Below are 12 crystals of space group P3m1 with their volume per atom and transverse speed of sound, as calculated using UPET with PET-OMat-S.

| crystal | volume per atom (Å³) | transverse speed of sound (km/s) |
|---|---|---|
| Mg2Hg4Te3S3 | 30.482 | 1.514 |
| MgZnHgTe3 | 33.627 | 1.616 |
| Cd4Hg2SeS5 | 27.024 | 1.735 |
| SiGe3Pb2 | 29.390 | 1.892 |
| Mg2ZnCdSe4 | 26.853 | 2.034 |
| VGaGeC | 15.543 | 2.116 |
| Al3CoNiIr | 12.624 | 2.485 |
| HfMoC | 14.184 | 2.719 |
| Ge7C | 20.881 | 2.904 |
| Si5Pb | 23.351 | 2.942 |
| AlGa2N3 | 11.380 | 4.719 |
| Si4SnC5 | 11.606 | 6.006 |

Transverse speed of sound and volume per atom tend to move in opposite directions here, with some exceptions. One exception: Si5Pb has the higher transverse speed of sound (2.942 km/s against 2.485 km/s for Al3CoNiIr), yet its volume per atom (23.351 Å³) is larger than that of Al3CoNiIr (12.624 Å³). Of the crystals in the table, 3 contain mercury. Their mean transverse speed of sound is 1.622 km/s, compared with 3.091 km/s for the remainder. The highest transverse speed of sound in the table belongs to Si4SnC5 (6.006 km/s), the lowest to Mg2Hg4Te3S3 (1.514 km/s).